In this exercise we examine 17 point defects in crystals that contain nitrogen. The table reports their defect formation energy and outward shift of the neighbours, each calculated with SevenNet-0 as implemented in SevenNet 0.13.0.

```
crystal	crystal structure	defect	defect formation energy (eV)	mean outward shift of neighbours (Å)
Zr3HfCN3	Amm2	N-on-C antisite, cell of 32 atoms	-1.369	0.01
ZrN	rock salt	Zr vacancy, cell of 31 atoms	-0.378	0.06
ZrHfCN	P3m1	Hf-on-Zr antisite, cell of 36 atoms	-0.241	-0.02
Zr3HfTi2N6	Cm	Ti-on-Zr antisite (site 1 of 3), cell of 36 atoms	-0.054	-0.04
W2MoN3	P-6m2	N vacancy (next to 3 Mo and 3 W), cell of 23 atoms	1.229	0.03
TaNbVN3	P-6	Nb vacancy, cell of 35 atoms	1.722	0.14
YSc2In3N6	Cm	N vacancy (next to 3 In, 2 Sc and 1 Y), cell of 23 atoms	2.223	0.01
TiN	Immm	N vacancy, +1% biaxial strain in the (110) plane, cell of 31 atoms	2.688	0.09
Zr3Hf2CN4	R3m	N vacancy (site 2 of 4), cell of 29 atoms	3.567	0.04
ZrHf3C2N2	P4mm	Hf vacancy (site 3 of 3), cell of 31 atoms	3.685	0.11
ScN	rock salt	Sc vacancy, cell of 31 atoms	3.967	0.13
Hf2AlN	P6_3/mmc	N vacancy, cell of 31 atoms	4.045	0.06
Ba2Zr2N3F3	P-4m2	N vacancy (6-fold site), cell of 29 atoms	4.170	0.16
Be2SiSnN4	I-4	Sn vacancy, cell of 31 atoms	4.431	0.52
Sc4InN5	R-3m	Sc vacancy (site 2 of 2), cell of 29 atoms	7.497	0.16
Sc4GaInN6	C2/m	Sc vacancy (site 2 of 2), cell of 23 atoms	7.974	0.11
ScGaN2	P3m1	Sc vacancy, cell of 35 atoms	8.640	0.21
```

Of the crystals in the table, the Sn vacancy in Be2SiSnN4 has the largest outward shift of the neighbours, at 0.52 Å, and the Ti-on-Zr antisite in Zr3HfTi2N6 the smallest, at -0.04 Å. A general tendency may be observed here: the higher the defect formation energy, the larger, as a rule, the outward shift of the neighbours.

One exception is the N vacancy in Hf2AlN. Its defect formation energy of 4.045 eV exceeds the 1.722 eV of the Nb vacancy in TaNbVN3, while its outward shift of the neighbours, at 0.06 Å, is smaller than that of the Nb vacancy in TaNbVN3, at 0.14 Å. A further exception should be recorded. Of the N vacancy in YSc2In3N6 and the Zr vacancy in ZrN, it is the N vacancy in YSc2In3N6 that has the higher defect formation energy (2.223 eV, compared with -0.378 eV for the Zr vacancy in ZrN). Nevertheless, its outward shift of the neighbours is smaller, with 0.01 Å for the N vacancy in YSc2In3N6 and 0.06 Å for the Zr vacancy in ZrN. The mean outward shift of the neighbours is 0.03 Å among the 6 crystals that contain hafnium and 0.15 Å among the rest.

Here the defects are neutral, and the atoms added or removed are exchanged with the pure elements.